The density, band gap and volume per atom in this table belong to 13 crystals that contain tin and result from calculations with LDA in Quantum ESPRESSO. The formula alone fixes the mean atomic mass, so this column does not come from the calculations.

| crystal | density (g/cm³) | band gap (eV) | mean atomic mass (u) | volume per atom (Å³) |
|---|---|---|---|---|
| Si11Sn (C2) | 2.877 | 0.378 | 36 | 20.566 |
| ZrTiSn2O6 (P4mm) | 6.070 | 0.892 | 47 | 12.927 |
| SiGeSn2 (Pmm2) | 5.228 | 0.000 | 85 | 26.851 |
| Ba2ZrSnO6 (Fm-3m) | 6.894 | 4.343 | 58 | 13.984 |
| GeSn5N8 (Pm) | 6.034 | 0.425 | 56 | 15.299 |
| Mg2Ti3SnO10 (Cm) | 4.269 | 2.937 | 29 | 11.448 |
| SnF2 (fluorite) | 5.575 | 3.080 | 52 | 15.559 |
| HfSnTe4 (P-3m1) | 7.686 | 0.000 | 135 | 29.082 |
| K2SnAs2S6 (P-3) | 3.379 | 1.234 | 49 | 24.084 |
| HfSnO4 (Cmmm) | 8.278 | 2.432 | 60 | 12.076 |
| Sn3N4 (Fd-3m) | 7.556 | 0.687 | 59 | 12.939 |
| SnTe (rock salt) | 6.747 | 0.000 | 123 | 30.310 |
| LaSn3 (Cu3Au type) | 7.962 | 0.000 | 124 | 25.812 |

The volume per atom and the band gap mostly move in opposite directions: where the volume per atom is larger, the band gap is usually smaller. SnF2 does not fit this tendency: its volume per atom is larger than that of ZrTiSn2O6 (15.559 Å³ against 12.927 Å³), yet its band gap is larger, 3.080 eV against 0.892 eV. Compare GeSn5N8 with SnF2. Their volumes per atom almost match, at 15.299 Å³ and 15.559 Å³, while their band gaps differ clearly, at 0.425 eV and 3.080 eV. If you average the band gap over the 4 crystals that contain oxygen, you get 2.651 eV. For the remaining crystals you get 0.645 eV.